# Volume per atom and longitudinal speed of sound for crystals of space group Cc

We calculated the volume per atom and longitudinal speed of sound of 8 crystals of space group Cc at the PET-OMAD-S level with UPET. The values are listed in the table below.

| crystal | volume per atom (Å³) | longitudinal speed of sound (km/s) |
|---|---|---|
| CdAg2SnTe3S | 30.33 | 3.201 |
| Zn3CdHgTe5 | 30.40 | 3.317 |
| ZnCd3HgSe5 | 26.97 | 3.524 |
| Cu2HgPbSeS3 | 22.32 | 3.525 |
| AlGaTeS2 | 24.99 | 3.775 |
| Pd4Ge2SnPb | 17.77 | 3.979 |
| Zn2P3C2N | 19.98 | 4.212 |
| Al3As2P | 22.03 | 6.096 |

- Al3As2P shows the highest longitudinal speed of sound of all entries, 6.096 km/s. At the other end of the range lies CdAg2SnTe3S, with 3.201 km/s.
- As a rule, though not in every case, the longitudinal speed of sound is lower for crystals whose volume per atom is larger.
- The trend does not hold for Al3As2P and Pd4Ge2SnPb. The volume per atom is larger for Al3As2P (22.03 Å³) than for Pd4Ge2SnPb (17.77 Å³), but the longitudinal speed of sound of Al3As2P, 6.096 km/s, is higher than the 3.979 km/s of Pd4Ge2SnPb.
- Taking the 3 entries that contain cadmium separately, we obtain a mean longitudinal speed of sound of 3.347 km/s, against 4.317 km/s for the rest of the table.